Change in volume per atom and distance to the site's neighbours for a set of point defects in crystals that contain antimony

Here we look at 8 point defects in crystals that contain antimony. For each one, the change in volume per atom and distance to the site's neighbours were calculated with PBEsol, using VASP 6.6.1.

```
crystal	crystal structure	defect	change in volume (%)	mean distance to neighbours (Å)
Al4Sb3As	I-42m	12.5% Pb	4.28	2.901
In2SbP	R3m	Pb-doped, cell of 28 atoms	1.43	2.817
Al4Ga2Sb3As3	Cm	16.7% Se	-1.28	2.573
CdSnSb2	I-42d	Al-doped, +0.75% biaxial strain in the (001) plane, cell of 32 atoms	0.01	2.715
AlIn2Sb3	I-4m2	25% Ge	-1.27	2.728
NaSnSb	P6_3mc	Te-doped, cell of 24 atoms	1.22	3.219
Al4B2Sb3As3	P3m1	Te-doped, cell of 36 atoms	0.16	2.659
Ga2In3Sb5	R3m	11.1% Cd	-0.47	2.758
```

Of the crystals in the table, Al4Sb3As with 12.5% Pb has the largest change in volume per atom, at 4.28 %, and Al4Ga2Sb3As3 with 16.7% Se has the smallest, at -1.28 %. In most cases, a crystal whose change in volume per atom is larger also has a larger distance to the site's neighbours. Compare Te-doped Al4B2Sb3As3 with AlIn2Sb3 with 25% Ge. Although Te-doped Al4B2Sb3As3 has the larger change in volume per atom of the two (0.16 % and -1.27 %), its distance to the site's neighbours of 2.659 Å is smaller than the 2.728 Å of AlIn2Sb3 with 25% Ge.